## Computed formation energy, mean nearest-neighbour distance, density and maximum atomic spin moment of crystals of space group C2/m that contain cobalt

We ran PBEsol calculations in Quantum ESPRESSO on 9 crystals of space group C2/m that contain cobalt, and the table shows the resulting formation energy, mean nearest-neighbour distance, density and maximum atomic spin moment.

```
crystal     formation energy (eV/atom)  mean nearest-neighbour distance (Å)  density (g/cm³)  max. spin moment of an atom (μB)
CoPd                              0.06                               2.5032           10.775                             1.967
Mn3Fe4Co                          0.07                               2.4058            8.558                             2.377
Fe5Co2                            0.00                               2.4096            8.538                             2.570
Nb2CoO6                          −2.20                               1.8650            5.273                             2.425
Li2FeCoO4                        −1.61                               1.9512            5.037                             0.922
Li2CrCoO4                        −1.85                               1.9601            4.776                             2.212
Ca4CoNiO6                        −2.34                               2.0080            4.341                             1.148
Na3Ti2CoO6                       −2.25                               2.0778            4.257                             2.114
V2CoO6                           −2.01                               1.7258            3.825                             2.320
```

Knowing the density of a crystal here does not tell you much about its maximum atomic spin moment, since the two are not related in any obvious way. Fe5Co2 shows the largest maximum atomic spin moment in this set, 2.570 μB, and Li2FeCoO4 the smallest, 0.922 μB. Although the density of Ca4CoNiO6 (4.341 g/cm³) is almost equal to that of Na3Ti2CoO6 (4.257 g/cm³), the two crystals differ markedly in maximum atomic spin moment: 1.148 μB against 2.114 μB.